### Films that contain carbon: surface energy, density of states near the Fermi level and work function

For 9 films that contain carbon, surface energy, density of states near the Fermi level and work function were calculated with VASP at the PBEsol level, and the results are collected below.

| crystal | crystal structure | film | surface energy (J/m²) | DOS within 0.2 eV of the Fermi level (states/eV per atom) | work function (eV) |
|---|---|---|---|---|---|
| HfTa2C3(001) | Cmcm | 4.5 Å | 2.032 | 0.3 | 3.190 |
| Zr2Ti2C3N(11-20) | R-3m | 7.9 Å | 3.147 | 0.3 | 3.567 |
| NbVC2(11-20) | P-6m2 | 8.8 Å | 2.651 | 0.6 | 3.740 |
| TiNbCN(11-20) | P3m1 | 4.4 Å | 2.715 | 0.8 | 3.796 |
| Ti2C(001) | Fd-3m | 6.4 Å | 2.156 | 0.8 | 3.874 |
| TiC(110) | rock salt | 4.6 Å | 4.032 | 0.5 | 4.072 |
| Mo2C(010) | Pbcn | 12.0 Å | 3.350 | 0.6 | 4.192 |
| Ta2NbV2C5(001) | Immm | 23.0 Å | 3.754 | 0.5 | 4.219 |
| Ti2WMoC4(010) | C2/m | 4.6 Å | 3.405 | 0.4 | 4.297 |

Ranked by work function, Ti2WMoC4(010) stands at the top with 4.297 eV and HfTa2C3(001) at the bottom with 3.190 eV. Crystals with a higher surface energy mostly have a larger work function as well, though not in every case.

The trend does not hold for Zr2Ti2C3N(11-20) and Ti2C(001). Although Zr2Ti2C3N(11-20) has the higher surface energy (3.147 J/m² against 2.156 J/m²), its work function is smaller: 3.567 eV against 3.874 eV. In the comparison of TiC(110) with Ti2WMoC4(010), we found a further exception. Here TiC(110) has the higher surface energy (4.032 J/m² versus 3.405 J/m² for Ti2WMoC4(010)), and still its work function is smaller (4.072 eV versus 4.297 eV).